For 8 sulfur-doped crystals, the maximum gap near the Fermi level and distance to the site's neighbours were calculated with PBEsol, using GPAW. The results are collected in the table that follows.

| crystal | crystal structure | defect | max. gap near the Fermi level (eV) | mean distance to neighbours (Å) |
|---|---|---|---|---|
| KI | Immm | S-doped, −2.25% biaxial strain in the (110) plane, cell of 32 atoms | 3.31 | 3.336 |
| LiCl | Immm | S-doped, +1.5% biaxial strain in the (110) plane, cell of 54 atoms | 4.88 | 2.561 |
| CdIBr | – | S-doped, sheet, cell of 36 atoms | 2.61 | 2.494 |
| GaAs | I-4m2 | S-doped, −3% biaxial strain in the (001) plane, cell of 32 atoms | 0.34 | 2.444 |
| Al4As3P | Pmm2 | S-doped, −2.4% biaxial strain in the (001) plane, cell of 32 atoms | 0.94 | 2.421 |
| GaTe | – | S-doped, sheet, cell of 36 atoms | 1.56 | 2.395 |
| BaGa4Se7 | Pc | S-doped, cell of 24 atoms | 1.53 | 2.370 |
| Be2SiGeAs4 | I-4 | S-doped, cell of 32 atoms | 0.34 | 2.295 |

The 3 crystals that contain arsenic have a mean maximum gap near the Fermi level of 0.54 eV, the others one of 2.78 eV. As a rule, though not without exceptions, the distance to the site's neighbours rises with the maximum gap near the Fermi level. One departure from the rule concerns S-doped BaGa4Se7 and S-doped GaAs. Although S-doped BaGa4Se7 has the larger maximum gap near the Fermi level (1.53 eV, compared with 0.34 eV), its distance to the site's neighbours of 2.370 Å is smaller than the 2.444 Å of S-doped GaAs.